Calculated values of change in volume per atom and maximum gap near the Fermi level are given for 8 point defects in crystals that contain aluminium. The calculations used PBE in GPAW 26.7.0.

| crystal | crystal structure | defect | change in volume (%) | max. gap near the Fermi level (eV) |
|---|---|---|---|---|
| Al3Ga3Fe2 | P2/m | In-doped, cell of 32 atoms | 1.20 | 0.2 |
| AlInAsP | P3m1 | S-doped, cell of 36 atoms | 0.80 | 0.4 |
| AlGaSbAs | R3m | Si-doped, +0.8% biaxial strain in the (0001) plane, cell of 28 atoms | 0.24 | 0.4 |
| Al3SbAs2 | P3m1 | P-doped, cell of 24 atoms | -1.00 | 0.6 |
| AlIn4P5 | R3m | As-doped, cell of 30 atoms | 0.74 | 0.7 |
| GaAlAs2 | R3m | Be-doped, cell of 32 atoms | -1.76 | 0.8 |
| Al2AsP | R3m | Se-doped, cell of 28 atoms | 0.54 | 1.4 |
| AlAuC2N4 | C2/m | 16.7% B | -1.48 | 2.2 |

The maximum gap near the Fermi level of AlAuC2N4 with 16.7% B is the largest in the table, at 2.2 eV, and that of In-doped Al3Ga3Fe2 the smallest, at 0.2 eV. As a tendency, a larger maximum gap near the Fermi level goes with a smaller change in volume per atom. For As-doped AlIn4P5 and Si-doped AlGaSbAs the order is different: As-doped AlIn4P5 has the larger maximum gap near the Fermi level (0.7 eV versus 0.4 eV), while its change in volume per atom (0.74 %) is larger than that of Si-doped AlGaSbAs (0.24 %). Similarly, Se-doped Al2AsP has a larger maximum gap near the Fermi level than P-doped Al3SbAs2, at 1.4 eV compared with 0.6 eV, while its change in volume per atom is larger, at 0.54 % compared with -1.00 %. Averaged over the 3 crystals that contain gallium, the maximum gap near the Fermi level is 0.5 eV. The remaining crystals average 1.1 eV.